The table holds calculated density of states near the Fermi level and maximum atomic spin moment of 9 point defects in crystals that contain oxygen. Method: r2SCAN. Program: the unnamed code. Before these calculations, the structures had been relaxed with PBEsol.

```
crystal	crystal structure	defect	DOS within 0.4 eV of the Fermi level (states/eV per atom)	max. spin moment of an atom (μB)
CdNi2O4	I4_1/a	Ga-doped, cell of 28 atoms	0.298	1.05
Ba2Mn3As2O2	I-4m2	Te-doped, cell of 36 atoms	0.276	3.71
Sr2NbRuO6	I4/m	O vacancy (6-fold site), cell of 29 atoms	0.257	0.95
MnCrO4	Cmmm	Mn vacancy, cell of 23 atoms	0.227	2.34
MnInO3	P6_3/mmc	Sn-doped, cell of 30 atoms	0.115	3.56
VO2	P4_2/mnm	Li interstitial, cell of 25 atoms	0.402	1.00
Sr2HfRuO6	I4/m	K-doped, cell of 30 atoms	0.185	1.27
Sr3Fe2Cl2O5	I4/mmm	25% Te	0.253	3.49
GdO	zinc blende	La-doped, cell of 32 atoms	0.283	7.01
```

No clear link between the density of states near the Fermi level and the maximum atomic spin moment appears here.